**Net spin moment per atom and density of states near the Fermi level of crystals that contain sulfur**

Table of net spin moment per atom and density of states near the Fermi level, calculated with LDA in CP2K, covering 13 crystals that contain sulfur. Before these runs the structures were relaxed with a different method, PBE+D3(BJ). The mean atomic mass is not a calculated result but follows from the formula.

| crystal | structure | mean atomic mass (u) | net moment per atom (μB) | DOS within 0.2 eV of the Fermi level (states/eV per atom) |
|---|---|---|---|---|
| VCrS4 | P-6m2 | 39 | 0.000 | 0.49 |
| TiPS3 | R-3 | 35 | 0.068 | 0.55 |
| VSbS4 | P-6m2 | 50 | 0.104 | 0.63 |
| VMnS4 | P-6m2 | 39 | 0.142 | 0.73 |
| TiVS4 | P-3m1 | 38 | 0.080 | 0.49 |
| VSn2S6 | C2/m | 53 | 0.105 | 0.45 |
| VBiS4 | P-6m2 | 65 | 0.097 | 0.75 |
| VCrS4 | P2/m | 39 | 0.000 | 0.66 |
| VInSe2S2 | Cm | 65 | 0.323 | 0.32 |
| V2AsPS6 | Cm | 40 | 0.400 | 0.54 |
| VNiS4 | P-6m2 | 40 | 0.000 | 0.64 |
| VSn2Se3S3 | Cm | 69 | 0.053 | 0.37 |
| LaVS4 | P2/m | 53 | 0.305 | 0.74 |

- Of all entries, VBiS4 shows the highest density of states near the Fermi level (0.75 states/eV per atom) and VInSe2S2 the lowest (0.32 states/eV per atom).
- Between the density of states near the Fermi level and the mean atomic mass there is no clear connection in this set.
- Matching density of states near the Fermi level does not mean matching mean atomic mass here. VMnS4 (0.73 states/eV per atom) has a mean atomic mass of 39 u, LaVS4 (0.74 states/eV per atom) one of 53 u.